Listed below are 12 films that contain niobium and their density of states near the Fermi level and work function, each computed in CP2K 2026.2 with PBE. The geometries were taken from an earlier relaxation with LDA.

```
crystal	crystal structure	film	DOS within 0.2 eV of the Fermi level (states/eV per atom)	work function (eV)
NbW(010)	Cmmm	9.0 Å	0.856	4.60
TaNbAsP(100)	Imm2	5.0 Å	0.786	4.65
NbWMo(010)	Fmm2	11.2 Å	0.728	4.73
Ta2NbN3(010)	Ima2	8.9 Å	0.516	4.57
NbW2CN2(11-20)	P-6m2	5.8 Å	0.488	4.48
TaNbN2(11-20)	P-6m2	8.8 Å	0.472	4.33
TaNb2CN2(010)	Immm	4.4 Å	0.456	3.24
Nb2MoN3(100)	Cmcm	13.1 Å	0.441	3.91
NbMoAs2(100)	Imm2	5.0 Å	0.421	4.42
TaNbWC3(110)	I4mm	4.4 Å	0.412	3.66
NbAlN2(11-20)	R-3m	7.2 Å	0.327	3.68
TaNbC2(11-20)	P-6m2	5.5 Å	0.256	3.95
```

The work functions roughly follow the densities of states near the Fermi level, with the larger work functions found mostly among the crystals of higher density of states near the Fermi level. This does not hold for TaNb2CN2(010) compared with TaNbC2(11-20). With a higher density of states near the Fermi level, 0.456 states/eV per atom versus 0.256 states/eV per atom, TaNb2CN2(010) nonetheless has a smaller work function, 3.24 eV versus 3.95 eV. The smallest work function was calculated for TaNb2CN2(010), 3.24 eV, whereas NbWMo(010) reaches the largest work function in the set, 4.73 eV. The mean work function is 3.83 eV among the 4 crystals that contain carbon and 4.36 eV among those that do not.